Crystals of space group P-4m2: calculated mean nearest-neighbour distance and maximum zone-centre phonon frequency without LO shift

What follows is a table of 9 crystals of space group P-4m2 with their mean nearest-neighbour distance and maximum zone-centre phonon frequency without LO shift, each value calculated with PET-MAD-S 1.6 in UPET.

```
crystal    mean nearest-neighbour distance (Å)  max. phonon at Γ, no LO shift (cm⁻¹)
KTiCuN2                                   2.18                                   532
Cu2PF                                     2.17                                   423
Cu2NF                                     1.93                                   664
Cu2AsF                                    2.20                                   284
Al3Ga3Au2                                 2.81                                   242
ZrHfN2F2                                  2.23                                   671
ZnSnTe2                                   2.79                                   160
B2SbAs                                    2.15                                   697
ScAlAs2                                   2.52                                   344
```

The mean nearest-neighbour distance tends to move opposite to the maximum zone-centre phonon frequency without LO shift, in the sense that crystals whose maximum zone-centre phonon frequency without LO shift is higher mostly have a smaller mean nearest-neighbour distance. ZrHfN2F2 and Cu2PF go against the trend. With a maximum zone-centre phonon frequency without LO shift of 671 cm⁻¹, ZrHfN2F2 lies above Cu2PF at 423 cm⁻¹, while its mean nearest-neighbour distance is larger, at 2.23 Å against 2.17 Å. The mean maximum zone-centre phonon frequency without LO shift is 622 cm⁻¹ for the 3 crystals that contain nitrogen and 358 cm⁻¹ for all the others. Take Cu2NF 664 cm⁻¹, Cu2PF 423 cm⁻¹, Cu2AsF 284 cm⁻¹, where one element moves down its group and the rest stay the same. The maximum zone-centre phonon frequency without LO shift goes down at every step. The maximum zone-centre phonon frequency without LO shift ranges from 160 cm⁻¹ for ZnSnTe2 up to 697 cm⁻¹ for B2SbAs.